# Band gap and effective electron mass of crystals that contain oxygen

The table lists the band gap and effective electron mass of 7 crystals that contain oxygen, calculated with WC in Quantum ESPRESSO. Before these calculations, the structures had been relaxed with PBE. Mean atomic masses come from the chemical formulas, not from the calculations.

```json
[
  {"crystal": "MnHgPb2O4 (P4/mmm)", "band gap (eV)": 0.3, "electron mass (mₑ)": 0.4, "mean atomic mass (u)": 91.7},
  {"crystal": "Ba2TiPbO6 (Amm2)", "band gap (eV)": 0.5, "electron mass (mₑ)": 0.8, "mean atomic mass (u)": 62.6},
  {"crystal": "MgTi2GeO6 (R3)", "band gap (eV)": 1.7, "electron mass (mₑ)": 2.4, "mean atomic mass (u)": 28.9},
  {"crystal": "Ta4AgBiO12 (P-1)", "band gap (eV)": 2.5, "electron mass (mₑ)": 3.7, "mean atomic mass (u)": 68.5},
  {"crystal": "Ba2HfTiO6 (Amm2)", "band gap (eV)": 2.8, "electron mass (mₑ)": 0.8, "mean atomic mass (u)": 59.7},
  {"crystal": "Sc2AlInO6 (Cm)", "band gap (eV)": 3.0, "electron mass (mₑ)": 0.4, "mean atomic mass (u)": 32.8},
  {"crystal": "Na2SeO4 (Fddd)", "band gap (eV)": 3.3, "electron mass (mₑ)": 0.5, "mean atomic mass (u)": 27.0}
]
```

As a rule, the band gap is smaller where the mean atomic mass is higher, with some exceptions. One exception is Ba2HfTiO6. It has a higher mean atomic mass than MgTi2GeO6, 59.7 u against 28.9 u, but a larger band gap, 2.8 eV against 1.7 eV.

Measured band gaps are usually larger than those calculated with WC. These calculations say nothing about whether every crystal listed can be made, and some are known only on paper.